# Results for films that contain carbon: ionisation energy, minimum direct gap and electron affinity

Calculated values of ionisation energy, minimum direct gap and electron affinity are given below for 14 films that contain carbon. All were obtained with r2SCAN in VASP.

```
crystal          crystal structure             film  ionisation energy (eV)  minimum direct gap (eV)  electron affinity (eV)
CO2(100)                  P4_12_12            4.0 Å                    8.39                      5.4                    3.04
RbSrCO3F(11-20)              P-6m2           10.5 Å                    5.54                      4.3                    1.23
KSeCN(010)                    Pbcm           10.0 Å                    5.83                      4.3                    1.58
KSrCO3F(11-20)               P-6m2            7.8 Å                    5.67                      4.2                    1.46
LiC(100)                      Immm            9.1 Å                    6.24                      3.8                    2.52
Al2CO(11-20)                 P-6m2            8.6 Å                    5.26                      2.9                    2.52
SnC(110)               zinc blende  9.0 Å, H-capped                    4.65                      2.1                    2.59
Cs2PtC2(11-20)               P-3m1            5.8 Å                    1.03                      1.3                    0.31
Si5C(100)                    I-4m2  3.6 Å, H-capped                    4.50                      1.2                    3.32
ZrSiC2(11-20)                  R3m            8.2 Å                    3.70                      1.0                    2.78
HfSiC2(11-20)                 P3m1            5.0 Å                    3.71                      0.8                    3.07
ZrHfC2(10-10)                 R-3m            3.8 Å                    3.65                      0.6                    3.09
GeSn5C4(11-20)                 R3m            7.5 Å                    4.70                      0.6                    4.16
WSiC2(11-20)                   R3m            6.2 Å                    4.73                      0.4                    4.55
```

The minimum direct gap and the electron affinity tend to move in opposite directions, a larger minimum direct gap usually being accompanied by a smaller electron affinity. One departure from this is found for CO2(100) compared with Cs2PtC2(11-20). The minimum direct gap is larger for CO2(100) (5.4 eV against 1.3 eV), but the electron affinity is larger (3.04 eV against 0.31 eV).